For 6 crystals that contain oxygen, the maximum atomic spin moment, density of states near the Fermi level and degree of spin polarisation near the Fermi level listed here were obtained from calculations with OFR2, carried out in VASP. The crystal structures had previously been relaxed with r2SCAN, and these calculations were made on the relaxed structures. It should be understood that the mean atomic mass follows from the formula and is not a calculated result.

| crystal | structure | mean atomic mass (u) | max. spin moment of an atom (μB) | DOS within 0.2 eV of the Fermi level (states/eV per atom) | degree of spin polarisation (%) |
|---|---|---|---|---|---|
| Cu3BiO4 | I-42m | 58 | 0.27 | 0.6 | 44 |
| CaYFe2O5 | P4/mmm | 36 | 3.27 | 0.4 | 47 |
| SrYFe2O5 | P4/mmm | 41 | 3.33 | 0.4 | 55 |
| BaMn3O4 | Cmmm | 46 | 3.94 | 0.3 | 58 |
| Ca2Cr2O5 | P4/mmm | 29 | 2.69 | 0.5 | 98 |
| V2O3 | R-3c | 30 | 1.87 | 0.7 | 99 |

- The maximum atomic spin moment generally decreases as the density of states near the Fermi level increases. Where the density of states near the Fermi level is higher, the maximum atomic spin moment is for the most part smaller.
- An exception is found in V2O3 and Cu3BiO4. The density of states near the Fermi level of V2O3 is higher (0.7 states/eV per atom against 0.6 states/eV per atom), but its maximum atomic spin moment, at 1.87 μB, is larger than that of Cu3BiO4, at 0.27 μB.
- The values of maximum atomic spin moment lie between 0.27 μB, found for Cu3BiO4, and 3.94 μB, found for BaMn3O4.